**A table of lattice parameter c, elastic constant C44 and volume per atom for crystals of the CdI2 type**

The table below lists the lattice parameter c, elastic constant C44 and volume per atom of 8 crystals of the CdI2 type. All values were calculated with PET-MAD-S 1.6 in UPET 0.3.1.

| crystal | c (Å) | C44 (GPa) | volume per atom (Å³) |
|---|---|---|---|
| Mg2Pb | 7.513 | 13.0 | 25.046 |
| Al2Pb | 7.361 | 0.8 | 21.895 |
| Al2In | 7.280 | 7.5 | 19.163 |
| Al2Sn | 7.139 | 5.2 | 19.881 |
| Cu2Ir | 6.302 | 68.4 | 12.672 |
| Nb2C | 5.016 | 34.3 | 14.178 |
| Ta2C | 4.927 | 101.6 | 13.824 |
| V2C | 4.535 | 64.1 | 10.749 |

The elastic constant C44 spans a range from 0.8 GPa for Al2Pb up to 101.6 GPa for Ta2C. These are the lowest and highest values in the table. Comparing any two crystals in the table, the one with the higher elastic constant C44 will usually have the smaller volume per atom. This is a general pattern rather than a rule without exceptions.

One exception is given by Mg2Pb and Al2Sn, with values of elastic constant C44 of 13.0 GPa and 5.2 GPa and values of volume per atom of 25.046 Å³ and 19.881 Å³. Here the crystal with the higher elastic constant C44, Mg2Pb, has the larger volume per atom. Look at the series V2C 64.1 GPa, Nb2C 34.3 GPa, Ta2C 101.6 GPa. The crystals share all elements but one, and that one moves down a group. The elastic constant C44 changes along the way, but not always in the same direction. It helps to compare groups. Among the 3 crystals that contain aluminium, the elastic constant C44 averages 4.5 GPa, whereas the remaining crystals average 56.3 GPa.